We calculated the electron affinity and minimum direct gap of 8 films with (111) faces with PBEsol, running the calculations in GPAW 26.7.0. The table gathers the results. Before these calculations, the crystal structures had been relaxed with a different method, PBE.

| crystal | crystal structure | film | electron affinity (eV) | minimum direct gap (eV) |
|---|---|---|---|---|
| Cs2PbCl6(111) | Fm-3m | 12.5 Å | 5.4 | 1.525 |
| CdF2(111) | fluorite | 19.0 Å | 5.4 | 3.146 |
| Rb2SnBr6(111) | Fm-3m | 12.7 Å | 4.9 | 1.437 |
| Cu2O(111) | Pn-3m | 5.0 Å | 4.1 | 0.725 |
| Si(111) | diamond | 15.8 Å, H-capped | 3.7 | 1.605 |
| Ca2BrF3(111) | – | 13 Å, Br at the surface | 3.4 | 4.161 |
| CaF2(111) | – | 13 Å, F at the surface | 1.4 | 6.864 |
| BaF2(111) | fluorite | 10.8 Å | 1.1 | 6.144 |

A crystal with a larger minimum direct gap will, more often than not, have a smaller electron affinity. CdF2(111) and Cu2O(111) run against this tendency. CdF2(111) has the larger minimum direct gap of the two (3.146 eV and 0.725 eV), while its electron affinity is larger (5.4 eV and 4.1 eV). If we take only the crystals that contain fluorine, there are 4 of them, and their mean electron affinity is 2.8 eV. The remaining ones come to 4.5 eV.